RPBE calculations in SIESTA give the electron affinity, band gap and ionisation energy of the 15 films with (11-20) faces listed here. The structures were relaxed beforehand with PBE.

| crystal | crystal structure | film | electron affinity (eV) | band gap (eV) | ionisation energy (eV) |
|---|---|---|---|---|---|
| YAlO3(11-20) | R-3c | 8.0 Å | 2.153 | 3.972 | 6.1 |
| AlAs(11-20) | wurtzite | 16.2 Å | 3.520 | 1.627 | 5.1 |
| ZnSiN2(11-20) | P3m1 | 9.2 Å | 3.701 | 1.124 | 4.8 |
| Mg2Cd2TeSe3(11-20) | P3m1 | 11.0 Å | 3.717 | 1.970 | 5.7 |
| AlGaPN(11-20) | P3m1 | 7.1 Å | 3.977 | 1.202 | 5.2 |
| Ga2AsP(11-20) | R3m | 4.0 Å | 3.247 | 1.956 | 5.2 |
| MgZn4Te5(11-20) | R3m | 4.4 Å | 2.615 | 2.837 | 5.5 |
| Si3Ge2Sn(11-20) | P3m1 | 4.1 Å, H-capped | 2.784 | 2.190 | 5.0 |
| ZnS(11-20) | P6_3mc | 9.6 Å | 3.198 | 2.943 | 6.1 |
| BN(11-20) | wurtzite | 12.8 Å | 2.557 | 4.117 | 6.7 |
| Mg2ZnCdS4(11-20) | P3m1 | 8.1 Å | 3.182 | 2.879 | 6.1 |
| GaAlP2(11-20) | R3m | 3.9 Å | 3.503 | 2.172 | 5.7 |
| TiSiC2(11-20) | P6_3mc | 8.0 Å | 2.985 | 0.917 | 3.9 |
| AlB2P3(11-20) | P3m1 | 8.5 Å | 4.458 | 0.514 | 5.0 |
| SiGe(11-20) | P3m1 | 7.9 Å, H-capped | 3.161 | 1.391 | 4.6 |

The electron affinity ranges from 2.153 eV for YAlO3(11-20) to 4.458 eV for AlB2P3(11-20). Band gap and electron affinity tend to move in opposite directions, a larger band gap mostly paired with a smaller electron affinity. Exceptions exist. For Mg2Cd2TeSe3(11-20), the band gap is 1.970 eV and the electron affinity 3.717 eV, for TiSiC2(11-20) they are 0.917 eV and 2.985 eV, so the band gap of Mg2Cd2TeSe3(11-20) is larger while its electron affinity is larger. Averaged over the 4 crystals that contain phosphorus, the electron affinity is 3.796 eV, against 3.052 eV for the others.